## Point defects in crystals that contain sulfur: maximum gap near the Fermi level, outward shift of the neighbours and maximum shift of a host atom

The following table contains calculated values of maximum gap near the Fermi level, outward shift of the neighbours and maximum shift of a host atom for 6 point defects in crystals that contain sulfur. The calculations were carried out in SIESTA 5.4.2 with vdW-DF-cx.

```
crystal,crystal structure,defect,max. gap near the Fermi level (eV),mean outward shift of neighbours (Å),max. shift of a host atom (Å)
ZrHfS4,P-3m1,"Hf vacancy, +1.5% biaxial strain in the (0001) plane, cell of 23 atoms",0.7,-0.3,1.77
Cd2HgSeS2,P3m1,"Se vacancy, +1.6% biaxial strain in the (0001) plane, cell of 23 atoms",1.3,-0.2,1.40
CdZnS2,P3m1,"S vacancy (next to 1 Cd and 3 Zn), cell of 31 atoms",1.3,-0.2,1.04
MgCdS2,R-3m,"Mg-on-Cd antisite, cell of 28 atoms",1.5,0.0,0.05
W3MoS8,Imm2,"S vacancy (site 4 of 4), cell of 23 atoms",0.2,0.0,0.04
BiSb3Te4S2,Cm,"Te-on-Sb antisite (site 2 of 3), cell of 30 atoms",0.2,0.1,0.37
```

- As a rule, crystals with a larger outward shift of the neighbours are seen to have a smaller maximum shift of a host atom, although there are exceptions.
- The trend does not hold everywhere. Compared with the S vacancy in W3MoS8, the Te-on-Sb antisite in BiSb3Te4S2 has a larger outward shift of the neighbours (0.1 Å against 0.0 Å), but its maximum shift of a host atom is larger (0.37 Å against 0.04 Å).
- For the Te-on-Sb antisite in BiSb3Te4S2, the outward shift of the neighbours is largest in the table, at 0.1 Å. For the Hf vacancy in ZrHfS4, it is smallest, at -0.3 Å.